Computed substitution energy and change in volume per atom across point defects in crystals that contain selenium

Below you'll find substitution energy and change in volume per atom of 10 point defects in crystals that contain selenium, as calculated with r2SCAN+SOC in the unnamed code.

| crystal | crystal structure | defect | substitution energy (eV) | change in volume (%) |
|---|---|---|---|---|
| Cu4SeO | P-43m | Br-doped, cell of 24 atoms | 2.204 | 1.554 |
| In2Ni3Se2 | R-3m | Te-doped, cell of 28 atoms | 0.881 | 1.484 |
| GaCuSiSe4 | I-4 | Cd-doped, cell of 35 atoms | 0.835 | 1.623 |
| ZnCu2GeSe4 | I-42m | In-doped, cell of 32 atoms | 0.797 | 2.588 |
| In2CuAsSe2 | I-4m2 | Br-doped, cell of 30 atoms | 0.736 | 2.479 |
| CuAg2PSe4 | I-4 | As-doped, cell of 40 atoms | 0.261 | 0.867 |
| Mo3Se4 | R-3 | I-doped, cell of 28 atoms | 0.044 | 1.015 |
| Sc2SeO2 | I4/mmm | Cl-doped, cell of 25 atoms | -0.115 | -0.004 |
| PbSe2 | I4/mcm | Cl-doped, cell of 24 atoms | -0.378 | 0.655 |
| Cu2ZnSnSe4 | I-42m | Li-doped, cell of 40 atoms | -1.839 | 0.490 |

In-doped ZnCu2GeSe4 has the largest change in volume per atom here (2.588 %), and Cl-doped Sc2SeO2 the smallest (-0.004 %). There is a tendency for change in volume per atom and substitution energy to rise together: where the change in volume per atom is larger, the substitution energy is usually higher too. Against the tendency, In-doped ZnCu2GeSe4 and Br-doped Cu4SeO stand the other way round in substitution energy: In-doped ZnCu2GeSe4 has the larger change in volume per atom (2.588 % vs. 1.554 %), but a substitution energy of 0.797 eV, which is lower than 2.204 eV. Mean change in volume per atom: 1.600 % for the 6 crystals that contain copper, 0.787 % for all the others.

All defects here are neutral, with energies given for atoms exchanged with the pure elements.